Density and density of states near the Fermi level of crystals that contain lanthanum

The table lists the density and density of states near the Fermi level of 11 crystals that contain lanthanum, calculated with WC in Quantum ESPRESSO 7.5.

| crystal | density (g/cm³) | DOS within 0.2 eV of the Fermi level (states/eV per atom) |
|---|---|---|
| LaAg2 (P6/mmm) | 8.388 | 0.897 |
| LaRh3B (Pm-3m) | 10.001 | 0.734 |
| LaZn (CsCl type) | 6.748 | 1.006 |
| LaGa2 (P6/mmm) | 6.650 | 0.560 |
| LaRu2BiO6 (R32) | 8.880 | 0.616 |
| LaAg (CsCl type) | 7.734 | 1.066 |
| LaSe (rock salt) | 6.604 | 0.573 |
| LaTi2BiO6 (R32) | 7.440 | 0.410 |
| LaCu2 (P6/mmm) | 7.453 | 0.603 |
| La3ScO (Pm-3m) | 6.208 | 0.890 |
| La3InO (Pm-3m) | 7.207 | 0.640 |

The density of states near the Fermi level does not follow the density in any clear way here. The highest density is found for LaRh3B and the lowest for La3ScO, with 10.001 g/cm³ and 6.208 g/cm³. For LaZn and LaGa2, the density is close, at 6.748 g/cm³ and 6.650 g/cm³. The density of states near the Fermi level, at 1.006 states/eV per atom and 0.560 states/eV per atom, is not.